Table of formation energy and mean nearest-neighbour distance for 10 crystals of space group Cm. The calculations were done in VASP 6.6.1 with r2SCAN. The column for mean atomic mass is just taken from the formula, no calculation involved.

<table>
<tr><th>crystal</th><th>mean atomic mass (u)</th><th>formation energy (eV/atom)</th><th>mean nearest-neighbour distance (Å)</th></tr>
<tr><td>Si7Pb9</td><td>128.8</td><td>0.384</td><td>2.643</td></tr>
<tr><td>TaNb5Sb6</td><td>114.7</td><td>-0.190</td><td>2.794</td></tr>
<tr><td>AlGa2Sb3</td><td>88.6</td><td>-0.236</td><td>2.659</td></tr>
<tr><td>Nb2W2As3P5</td><td>77.8</td><td>-0.461</td><td>2.478</td></tr>
<tr><td>ZrHfCN</td><td>73.9</td><td>-1.624</td><td>2.289</td></tr>
<tr><td>CaMg2CdSe4</td><td>64.6</td><td>-1.399</td><td>2.613</td></tr>
<tr><td>HfNb5C3N3</td><td>60.1</td><td>-1.074</td><td>2.186</td></tr>
<tr><td>Zr7HfC5N3</td><td>57.4</td><td>-1.482</td><td>2.308</td></tr>
<tr><td>ZnCdO2</td><td>52.4</td><td>-1.385</td><td>2.027</td></tr>
<tr><td>Al5AsP4</td><td>33.4</td><td>-0.722</td><td>2.376</td></tr>
</table>

Of all crystals in the table, TaNb5Sb6 has the largest mean nearest-neighbour distance (2.794 Å) and ZnCdO2 the smallest mean nearest-neighbour distance (2.027 Å). On the whole, crystals with a higher mean atomic mass also have a larger mean nearest-neighbour distance, though not every pair follows this. Compare HfNb5C3N3 with Al5AsP4: mean atomic mass is 60.1 u and 33.4 u, mean nearest-neighbour distance is 2.186 Å and 2.376 Å. So HfNb5C3N3 has the higher mean atomic mass but the smaller mean nearest-neighbour distance. Whether all of these crystals can be made is not something these calculations tell us, and some of them exist only on paper.